# Table of calculated maximum atomic spin moment and maximum gap near the Fermi level for point defects in crystals that contain oxygen

Calculations with Quantum ESPRESSO at the PBEsol level yielded the maximum atomic spin moment and maximum gap near the Fermi level reported below for 9 point defects in crystals that contain oxygen.

| crystal | crystal structure | defect | max. spin moment of an atom (μB) | max. gap near the Fermi level (eV) |
|---|---|---|---|---|
| SiO2 | P3_121 | Ga-doped, cell of 27 atoms | 0.1 | 5.2 |
| CsRbO | half-Heusler | Cs vacancy, −0.5% biaxial strain in the (001) plane, cell of 23 atoms | 0.2 | 1.6 |
| NaO | P-62m | F-doped, cell of 36 atoms | 0.2 | 2.1 |
| HfTiO4 | Pmc2_1 | 12.5% N | 0.5 | 1.4 |
| MoO3 | – | 12.5% Ta, sheet | 0.6 | 1.3 |
| Sr2NiWO6 | I4/m | 16.7% N | 0.8 | 0.4 |
| SrTiO3 | I4/mcm | C-doped, cell of 40 atoms | 0.9 | 0.8 |
| MgZnO2 | P3m1 | Ni-doped, cell of 36 atoms | 1.5 | 0.7 |
| MnWO4 | P2/c | Nb-doped, cell of 24 atoms | 3.7 | 0.3 |

The maximum atomic spin moment tends to decrease as the maximum gap near the Fermi level increases, so that crystals whose maximum gap near the Fermi level is larger mostly show a smaller maximum atomic spin moment. For C-doped SrTiO3 and Sr2NiWO6 with 16.7% N the tendency does not hold. With 0.8 eV, the maximum gap near the Fermi level of C-doped SrTiO3 is larger than the 0.4 eV of Sr2NiWO6 with 16.7% N, yet its maximum atomic spin moment, 0.9 μB, is larger than 0.8 μB. The maximum atomic spin moment ranges from 0.1 μB for Ga-doped SiO2 to 3.7 μB for Nb-doped MnWO4.